## Defect formation energy, maximum shift of a host atom and outward shift of the neighbours of point defects in crystals that contain hydrogen from calculation

This table holds calculated values, not measured ones: the defect formation energy, maximum shift of a host atom and outward shift of the neighbours of 9 point defects in crystals that contain hydrogen, obtained with MACE-MPA-0+D3(BJ) in MACE.

\begin{tabular}{lrrrrr}
\hline
crystal & crystal structure & defect & defect formation energy (eV) & max. shift of a host atom (Å) & mean outward shift of neighbours (Å) \\
\hline
LiH & R-3m & H vacancy, −2.4\% biaxial strain in the (111) plane, cell of 53 atoms & 1.5 & 0.1 & 0.079 \\
Mg3H4O5 & P-3m1 & H vacancy (site 2 of 2), cell of 47 atoms & 2.3 & 0.4 & -0.234 \\
NaBH8O7 & P-1 & O vacancy (site 5 of 7), cell of 33 atoms & 4.0 & 1.2 & -1.152 \\
LiH2BrO & Cmcm & Li vacancy (2-fold site), cell of 39 atoms & 4.0 & 0.2 & 0.142 \\
Mg4H2O5 & P-3m1 & O vacancy (site 2 of 3), cell of 43 atoms & 4.4 & 1.0 & -1.014 \\
BaP2H4O4 & Ccce & O vacancy, cell of 43 atoms & 4.6 & 0.3 & -0.174 \\
LiHO & – & O vacancy, sheet, cell of 23 atoms & 4.7 & 1.1 & -1.060 \\
CdH2O2 & P-3m1 & Cd vacancy, cell of 29 atoms & 5.0 & 0.6 & 0.178 \\
Al5HO8 & P6\_3mc & O vacancy (site 4 of 4), cell of 27 atoms & 8.1 & 0.3 & -0.110 \\
\hline
\end{tabular}

A larger maximum shift of a host atom usually goes with a smaller outward shift of the neighbours here. The Cd vacancy in CdH2O2 and the O vacancy in BaP2H4O4 go against this: with 0.6 Å against 0.3 Å, the Cd vacancy in CdH2O2 has the larger maximum shift of a host atom, while its outward shift of the neighbours (0.178 Å) is larger than that of the O vacancy in BaP2H4O4 (-0.174 Å).